Formation energy and minimum direct gap across crystals that contain sulfur

I ran r2SCAN calculations in VASP 6.6.1 for 6 crystals that contain sulfur, and the table collects their formation energy and minimum direct gap. The mean atomic mass needs no calculation and follows directly from each formula.

\begin{tabular}{lrrr}
\hline
crystal & formation energy (eV/atom) & mean atomic mass (u) & minimum direct gap (eV) \\
\hline
KYS2 (R-3m) & -2.204 & 48 & 3.47 \\
Zn6TeSeS4 (P3m1) & -0.841 & 61 & 0.74 \\
Zr4Se7S (C2) & -1.272 & 79 & 1.92 \\
Zn6SeS5 (P3m1) & -0.951 & 53 & 2.23 \\
Zr2P2S (P-3m1) & -1.085 & 55 & 0.61 \\
Ge8Te4SeS3 (R-3m) & -0.039 & 79 & 0.24 \\
\hline
\end{tabular}

Sorting by formation energy puts the crystals roughly, but not exactly, in order of falling minimum direct gap. One exception is Zn6TeSeS4: its formation energy is higher than that of Zr2P2S (−0.841 eV/atom against −1.085 eV/atom), yet its minimum direct gap is larger (0.74 eV against 0.61 eV).